### Calculated band gaps for crystals that contain chlorine

Calculations with LAK in VASP gave band gaps for 9 crystals that contain chlorine, as tabulated below. Geometries come from an earlier relaxation with r2SCAN. The mean atomic mass is not a calculated result. It follows from the formula.

| crystal | structure | mean atomic mass (u) | band gap (eV) |
|---|---|---|---|
| K2WCl6 | Fm-3m | 53 | 0.000 |
| Cs2InTlCl6 | P4/mmm | 80 | 0.000 |
| Cs2WCl6 | Fm-3m | 74 | 0.000 |
| HfPtP2Cl2 | P2/m | 84 | 0.000 |
| Cs2TeCl6 | Fm-3m | 67 | 2.971 |
| K2BrCl | R-3m | 48 | 5.075 |
| YClO | P4/nmm | 47 | 5.777 |
| CsLiCl2 | P4/nmm | 53 | 5.836 |
| Li2BrCl | Imma | 32 | 6.492 |

Band gap and mean atomic mass tend to move in opposite directions: where band gap is larger, mean atomic mass is usually lower. The tendency does not hold for Cs2TeCl6 and K2WCl6. With band gap values of 2.971 eV and 0.000 eV, the mean atomic mass of Cs2TeCl6 is higher: 67 u against 53 u.